### Maximum shift of a host atom and defect formation energy across point defects in crystals that contain silicon

Calculations with PET-OMAD-S in UPET 0.3.1 supplied the maximum shift of a host atom and defect formation energy for the 8 point defects in crystals that contain silicon listed here.

```
crystal,crystal structure,defect,max. shift of a host atom (Å),defect formation energy (eV)
NbWMoSi6,I4mm,"Mo-on-W antisite, cell of 36 atoms",0.0,-0.5
TiPd2WSi4,P4/mmm,"Pd-on-W antisite, cell of 32 atoms",0.0,0.0
SiGe,C2/m,"Ge-on-Si antisite (site 3 of 3), cell of 36 atoms",0.0,0.0
ZrTaSi2,R-3m,"Si vacancy, cell of 27 atoms",0.1,2.2
TiSi2,Cmcm,"H interstitial, cell of 31 atoms",0.2,0.8
TiSiGe,C2/c,"Ge-on-Ti antisite, cell of 36 atoms",0.2,3.9
PtIrSi2,P2_1/m,"Ir interstitial, cell of 33 atoms",0.4,2.2
Ni3IrSi4,Pm,"Ir interstitial, cell of 33 atoms",0.5,2.1
```

Read row by row, the table suggests that the defect formation energy mostly follows the maximum shift of a host atom upward. The trend fails for the Ir interstitial in Ni3IrSi4 against the Ge-on-Ti antisite in TiSiGe: the Ir interstitial in Ni3IrSi4 leads in maximum shift of a host atom (0.5 Å against 0.2 Å), but its defect formation energy is lower (2.1 eV against 3.9 eV).

The defects considered here are neutral, and their energies refer to atoms exchanged with the pure elements.